### Computed density of states near the Fermi level, volume per atom and density of crystals that contain carbon

The table lists the density of states near the Fermi level, volume per atom and density of 9 crystals that contain carbon, which we calculate with r2SCAN+rVV10+SOC in the unnamed plane-wave code.

<table>
<tr><th>crystal</th><th>structure</th><th>DOS within 0.2 eV of the Fermi level (states/eV per atom)</th><th>volume per atom (Å³)</th><th>density (g/cm³)</th></tr>
<tr><td>Hf4CN3</td><td>I4/mmm</td><td>0.24</td><td>11.7</td><td>13.60</td></tr>
<tr><td>Hf3C2N</td><td>I4/mmm</td><td>0.18</td><td>12.1</td><td>13.13</td></tr>
<tr><td>Mo6BC3</td><td>Amm2</td><td>0.54</td><td>11.0</td><td>9.36</td></tr>
<tr><td>Zr3C2N</td><td>I4/mmm</td><td>0.21</td><td>12.7</td><td>6.81</td></tr>
<tr><td>V6BC3</td><td>Amm2</td><td>0.47</td><td>9.2</td><td>6.35</td></tr>
<tr><td>Si2Sn3C3</td><td>P3m1</td><td>0.25</td><td>17.1</td><td>5.45</td></tr>
<tr><td>Ti4CN3</td><td>I4/mmm</td><td>0.32</td><td>9.6</td><td>5.32</td></tr>
<tr><td>MoSiC2</td><td>P6_3mc</td><td>0.31</td><td>11.6</td><td>5.31</td></tr>
<tr><td>Ti3C2N</td><td>I4/mmm</td><td>0.25</td><td>9.8</td><td>5.10</td></tr>
</table>

Sorting by density of states near the Fermi level, we find that the volume per atom mostly falls as the density of states near the Fermi level rises. Mo6BC3 departs from this tendency. Its density of states near the Fermi level is higher than that of Ti4CN3 (0.54 states/eV per atom against 0.32 states/eV per atom), but its volume per atom is larger (11.0 Å³ against 9.6 Å³). For the 5 crystals that contain nitrogen, the mean density of states near the Fermi level is 0.24 states/eV per atom, compared with 0.39 states/eV per atom for the rest. The density of states near the Fermi level falls steadily through the series Ti3C2N 0.25 states/eV per atom, Zr3C2N 0.21 states/eV per atom, Hf3C2N 0.18 states/eV per atom, in which one element descends its group.